Table of band gap, effective electron mass and density for crystals that contain fluorine

The following table gives band gap, effective electron mass and density for 16 crystals that contain fluorine. Each value is a calculated one. The method is WC, and the program is SIESTA.

| crystal | structure | band gap (eV) | electron mass (mₑ) | density (g/cm³) |
|---|---|---|---|---|
| Ca2Cl3F | Pmn2_1 | 4.7 | 0.9 | 2.809 |
| Ca4Cl5F3 | Pm | 4.8 | 1.1 | 2.925 |
| AlF3 | ReO3 type | 7.4 | 0.6 | 2.928 |
| CaMgNF | I-4m2 | 0.7 | 0.2 | 3.023 |
| KSbF6 | P4_2/mcm | 4.5 | 1.1 | 3.240 |
| GaH3NF3 | Aem2 | 5.3 | 0.6 | 3.333 |
| Rb2KScF6 | Fm-3m | 6.6 | 0.5 | 3.353 |
| Rb2KInF6 | Fm-3m | 5.4 | 0.6 | 3.804 |
| Ga4P3F3 | Cm | 1.9 | 0.2 | 4.146 |
| CsCaF3 | cubic perovskite | 7.2 | 0.4 | 4.281 |
| Ba3CaCl4F4 | I4mm | 5.6 | 0.6 | 4.298 |
| Mg3HgF8 | C2/m | 3.5 | 0.6 | 4.734 |
| CsCdF3 | cubic perovskite | 3.3 | 0.4 | 5.764 |
| LiLuF4 | I4_1/a | 7.4 | 0.6 | 6.169 |
| TaTlF8 | Amm2 | 1.4 | 0.4 | 6.347 |
| SrHfO2F2 | R3m | 4.6 | 1.8 | 7.115 |

In this table, the density of SrHfO2F2 is the highest, at 7.115 g/cm³. That of Ca2Cl3F is the lowest, at 2.809 g/cm³. We find no clear link between the effective electron mass and the density here.